Listed here are 8 single layers together with their band gap, ionisation energy and electron affinity. The values come from PBEsol calculations run in VASP. These calculations start from structures that had already been relaxed with PBE.

\begin{tabular}{lrrr}
\hline
crystal & band gap (eV) & ionisation energy (eV) & electron affinity (eV) \\
\hline
Ca2ZnCl6 & 4.2 & 7.9 & 3.7 \\
Si4SeS7 & 3.1 & 6.4 & 3.3 \\
TlI & 2.7 & 5.4 & 2.7 \\
Sn2Pb2S3O & 1.7 & 4.3 & 2.6 \\
GeS & 1.6 & 5.0 & 3.4 \\
WMoSe2S2 & 1.5 & 5.5 & 4.0 \\
MnPO3 & 1.3 & 6.8 & 5.4 \\
ZrTi3S8 & 0.2 & 5.9 & 5.8 \\
\hline
\end{tabular}

At 4.2 eV, the band gap of Ca2ZnCl6 is the largest in the set. At the other end is ZrTi3S8, with 0.2 eV. Crystals with a larger electron affinity tend to have a smaller band gap. The trend does not hold for Ca2ZnCl6 and Sn2Pb2S3O. Although Ca2ZnCl6 has a larger electron affinity (3.7 eV versus 2.6 eV), its band gap is larger, at 4.2 eV compared with 1.7 eV. Of the crystals listed, 5 contain sulfur. Their mean band gap is 1.6 eV, compared with 2.7 eV for the others.